### Computed band gap, ionisation energy and electron affinity in films that contain fluorine

The band gap, ionisation energy and electron affinity shown below were computed for 9 films that contain fluorine using HSE06@PBE in GPAW. The geometries were taken from an earlier relaxation with LDA.

| crystal | crystal structure | film | band gap (eV) | ionisation energy (eV) | electron affinity (eV) |
|---|---|---|---|---|---|
| Cs2ZrF6(10-10) | P-3m1 | 21.4 Å | 8.51 | 9.1 | 0.54 |
| RbGaF4(100) | – | 7 Å, F at the surface | 7.80 | 10.4 | 2.60 |
| SrF2(110) | fluorite | 8.0 Å | 7.56 | 8.3 | 0.78 |
| Sr2CaF6(11-20) | P-3m1 | 5.9 Å | 7.28 | 8.1 | 0.80 |
| MgZnF4(100) | Cmmm | 12.9 Å | 7.08 | 10.9 | 3.80 |
| RbF(001) | rock salt | 8.2 Å | 6.80 | 7.5 | 0.65 |
| CdF2(110) | fluorite | 5.6 Å | 5.05 | 8.7 | 3.70 |
| ZnHgF4(100) | – | 10 Å, F at the surface | 3.44 | 9.2 | 5.80 |
| Zn3Hg3Cl2F10(100) | – | 10 Å, Cl at the surface | 2.00 | 7.9 | 5.93 |

Among these crystals, Zn3Hg3Cl2F10(100) has the largest electron affinity, at 5.93 eV, while Cs2ZrF6(10-10) has the smallest, at 0.54 eV. The band gap and the electron affinity broadly move in opposite directions: where the band gap is larger, the electron affinity is usually smaller. Among the departures from this tendency is RbGaF4(100). Its band gap of 7.80 eV exceeds the 6.80 eV of RbF(001), whereas its electron affinity (2.60 eV) is larger than the 0.65 eV found for RbF(001). Averaged over the 3 crystals that contain zinc, the electron affinity is 5.18 eV, while the remaining crystals average 1.51 eV.